### Calculated band gap, electron affinity and ionisation energy of films with (11-20) faces that contain oxygen

Calculations with PBE+D3 in SIESTA gave the band gap, electron affinity and ionisation energy of 6 films with (11-20) faces that contain oxygen. These values are collected in the table. Relaxation of the structures was done first, with PBE.

| crystal | crystal structure | film | band gap (eV) | electron affinity (eV) | ionisation energy (eV) |
|---|---|---|---|---|---|
| InGaZnO4(11-20) | R3m | 5.0 Å | 1.1 | 4.7 | 5.8 |
| MgZnO2(11-20) | P3m1 | 4.9 Å | 2.3 | 3.1 | 5.3 |
| AlInCdO4(11-20) | R3m | 5.0 Å | 0.8 | 4.7 | 5.5 |
| NaLaSeO(11-20) | R3m | 4.0 Å | 2.9 | 1.6 | 4.5 |
| AlInO3(11-20) | R3c | 10.4 Å | 1.7 | 4.8 | 6.6 |
| AlGaO3(11-20) | R3c | 7.4 Å | 2.1 | 4.9 | 7.0 |

In most pairs of crystals, the one with the larger electron affinity also has the higher ionisation energy.